## Crystals of space group I4/mmm, with computed volume per atom and density

Listed below are the volume per atom and density of 8 crystals of space group I4/mmm. None of the values is taken from experiment: each was calculated with PBE, with the unnamed plane-wave code used for the runs.

```json
[
  {"crystal": "MgZr2Au2", "volume per atom (Å³)": 22.8, "density (g/cm³)": 8.75},
  {"crystal": "La4O", "volume per atom (Å³)": 33.9, "density (g/cm³)": 5.60},
  {"crystal": "Nb3Si2O", "volume per atom (Å³)": 18.9, "density (g/cm³)": 5.12},
  {"crystal": "Be3Cd2Te", "volume per atom (Å³)": 20.7, "density (g/cm³)": 5.07},
  {"crystal": "ZrC4", "volume per atom (Å³)": 9.3, "density (g/cm³)": 4.95},
  {"crystal": "MgCd2SeS2", "volume per atom (Å³)": 27.9, "density (g/cm³)": 3.88},
  {"crystal": "Al3As", "volume per atom (Å³)": 17.5, "density (g/cm³)": 3.69},
  {"crystal": "WCl4F2", "volume per atom (Å³)": 32.4, "density (g/cm³)": 2.66}
]
```

For the crystals listed here, the density cannot be predicted from the volume per atom in any clear way. The density is obtained as the mean atomic mass divided by the volume per atom. With the mass in u and the volume in Å³, the quotient is multiplied by 1.6605 to give g/cm³. At one end of the range lies La4O, whose volume per atom of 33.9 Å³ is the largest in the table. At the other end lies ZrC4, with 9.3 Å³.